For 14 crystals that contain tin, the table gives the density, volume per atom and minimum direct gap that AM05 calculations in SIESTA 5.4.2 yield. The calculations do not produce the mean atomic mass. It follows from the formula.

| crystal | mean atomic mass (u) | density (g/cm³) | volume per atom (Å³) | minimum direct gap (eV) |
|---|---|---|---|---|
| MgSnBi2O6 (R3) | 65.7 | 8.01 | 13.6 | 3.13 |
| SnC (P6_3mc) | 65.4 | 6.67 | 16.3 | 1.02 |
| HfSnO4 (Pnc2) | 60.2 | 8.24 | 12.1 | 2.76 |
| Si4Ge5Sn (I-4) | 59.4 | 4.29 | 23.0 | 1.04 |
| Zn3Sn2O5 (Imm2) | 51.4 | 5.58 | 15.3 | 2.11 |
| SnO2 (P4_2/nmc) | 50.2 | 7.15 | 11.7 | 0.60 |
| SnO2 (Pbcn) | 50.2 | 6.80 | 12.3 | 0.74 |
| GeSnO3 (Amm2) | 47.9 | 5.77 | 13.8 | 2.02 |
| Sr2TiSnO6 (Fm-3m) | 43.8 | 5.69 | 12.8 | 3.17 |
| TiSnO3 (P4mm) | 42.9 | 5.42 | 13.1 | 2.26 |
| Ge2SnO6 (C222) | 40.0 | 3.62 | 18.3 | 2.31 |
| SiGeSn2O8 (P-4m2) | 38.8 | 2.66 | 24.2 | 1.83 |
| Mg2SnO4 (Pbam) | 33.0 | 4.78 | 11.5 | 2.61 |
| Mg4ZnSnO6 (P-3m1) | 31.4 | 4.94 | 10.6 | 1.19 |

Of all entries, HfSnO4 has the highest density, at 8.24 g/cm³, and SiGeSn2O8 the lowest density, at 2.66 g/cm³. As a rule, the density is higher where the mean atomic mass is higher. The tendency does not hold for Si4Ge5Sn and Sr2TiSnO6. Although Si4Ge5Sn has a higher mean atomic mass (59.4 u against 43.8 u), its density is lower than that of Sr2TiSnO6 (4.29 g/cm³ against 5.69 g/cm³). Why is Si4Ge5Sn less dense than Sr2TiSnO6 even though its atoms are heavier? Its atoms take up more room, 23.0 Å³ per atom against 12.8 Å³, and this explains the result.